**Notes on maximum gap near the Fermi level and maximum atomic spin moment of point defects in crystals that contain oxygen**

This table holds the maximum gap near the Fermi level and maximum atomic spin moment of 7 point defects in crystals that contain oxygen, calculated with PBEsol+D3 in SIESTA. I did not relax the structures with the method used for these numbers. They were relaxed with PBE first.

| crystal | crystal structure | defect | max. gap near the Fermi level (eV) | max. spin moment of an atom (μB) |
|---|---|---|---|---|
| ZnGeO3 | R-3 | In-doped, cell of 40 atoms | 1.817 | 0.1 |
| Mg3ZnO4 | Cmmm | Mg vacancy (site 1 of 2), cell of 31 atoms | 3.096 | 0.2 |
| MgZn3O4 | Pm-3m | F interstitial, cell of 33 atoms | 0.860 | 0.5 |
| Al3BiO6 | R3 | Ge-doped, cell of 40 atoms | 1.521 | 0.3 |
| K3CO3F | R-3c | F vacancy, cell of 31 atoms | 2.568 | 0.1 |
| ZnO | wurtzite | N-doped, cell of 36 atoms | 0.661 | 0.4 |
| GeO2 | rutile | N-doped, cell of 24 atoms | 0.595 | 0.8 |

I get the largest maximum gap near the Fermi level for the Mg vacancy in Mg3ZnO4, at 3.096 eV, and the smallest maximum gap near the Fermi level for N-doped GeO2, at 0.595 eV. Sorting by maximum atomic spin moment roughly reverses the order by maximum gap near the Fermi level, since larger maximum atomic spin moments tend to come with smaller maximum gaps near the Fermi level. The Mg vacancy in Mg3ZnO4 and In-doped ZnGeO3 go against this. The Mg vacancy in Mg3ZnO4 has the larger maximum atomic spin moment of the two, 0.2 μB compared with 0.1 μB, but its maximum gap near the Fermi level, 3.096 eV, is larger than the 1.817 eV of In-doped ZnGeO3.